**Calculated lattice parameter b and lattice parameter c for crystals of space group C222 that contain oxygen**

This table contains 14 crystals of space group C222 that contain oxygen with their lattice parameter b and lattice parameter c, calculated with PBE in the unnamed plane-wave code. The mean atomic mass listed for each crystal follows directly from its formula.

| crystal | b (Å) | mean atomic mass (u) | c (Å) |
|---|---|---|---|
| Sn2CO6 | 9.14 | 38.4 | 6.059 |
| Si2GeO6 | 9.10 | 25.0 | 5.697 |
| ZrHfNb2O8 | 10.37 | 48.6 | 5.677 |
| Zr3TiO8 | 10.53 | 37.5 | 5.618 |
| TiSn3O8 | 10.37 | 44.3 | 5.614 |
| Zr3GeO8 | 10.51 | 39.5 | 5.587 |
| ZrHfTi2O8 | 10.22 | 41.1 | 5.537 |
| Ge2CO6 | 8.59 | 28.1 | 5.532 |
| ZrHfGe2O8 | 10.28 | 45.2 | 5.455 |
| ZrTi3O8 | 10.02 | 30.2 | 5.452 |
| ZrTi2VO8 | 9.88 | 30.5 | 5.451 |
| Ti3SnO8 | 10.08 | 32.5 | 5.430 |
| ZrHfSi2O8 | 9.90 | 37.8 | 5.307 |
| Si2CO6 | 8.17 | 18.2 | 5.279 |

Crystals with a higher mean atomic mass tend to have a larger lattice parameter b. ZrHfTi2O8 departs from the tendency relative to Zr3TiO8: mean atomic mass 41.1 u against 37.5 u, lattice parameter b 10.22 Å against 10.53 Å. Its lattice parameter b is thus smaller although its mean atomic mass is higher. Lattice parameter b: maximum 10.53 Å for Zr3TiO8, minimum 8.17 Å for Si2CO6.

Not all of these crystals are necessarily makeable. The calculations do not address this, and some crystals exist only on paper.